# Table of formation energy and effective hole mass for crystals of four elements

Calculations with PBEsol in Quantum ESPRESSO 7.5 gave the formation energy and effective hole mass shown below for 16 crystals of four elements.

```
crystal	formation energy (eV/atom)	hole mass (mₑ)
AlCuSi2O6 (C2/c)	-2.48	4.396
K2S3N2O3 (Pm)	-0.53	3.815
LiMnPO4 (Pnma)	-2.16	3.054
CsKH2F4 (I422)	-2.31	2.910
K2CaSiO4 (I-42m)	-2.38	2.553
YGa2InO6 (P-3m1)	-2.30	1.989
TiGeN2O (Cc)	-1.25	1.889
CrCuSO (Pm)	-0.83	1.370
Mg4PNCl2 (I-4m2)	-1.04	0.834
Sr10As5Br4Cl (R-3m)	-1.66	0.551
MgZrTlIr (F-43m)	-0.28	0.495
Zn3Be2Se2S3 (R3m)	-0.79	0.450
Zn5TeSeS3 (C222_1)	-0.67	0.367
Al3Ga3As4P2 (Cm)	-0.41	0.205
Al3Ga2Sb4As (Imm2)	-0.17	0.115
MgZnHgTe3 (P3m1)	-0.42	0.112
```

Of all entries, AlCuSi2O6 has the largest effective hole mass (4.396 mₑ). The smallest belongs to MgZnHgTe3 (0.112 mₑ). The effective hole mass and the formation energy tend to move in opposite directions. Where the effective hole mass is larger, the formation energy is mostly lower.

The tendency does not hold for K2S3N2O3 and Sr10As5Br4Cl. Although K2S3N2O3 has the larger effective hole mass, 3.815 mₑ against 0.551 mₑ, its formation energy of -0.53 eV/atom is higher than the -1.66 eV/atom of Sr10As5Br4Cl. The 7 crystals that contain oxygen have a mean effective hole mass of 2.724 mₑ. The others average 0.671 mₑ.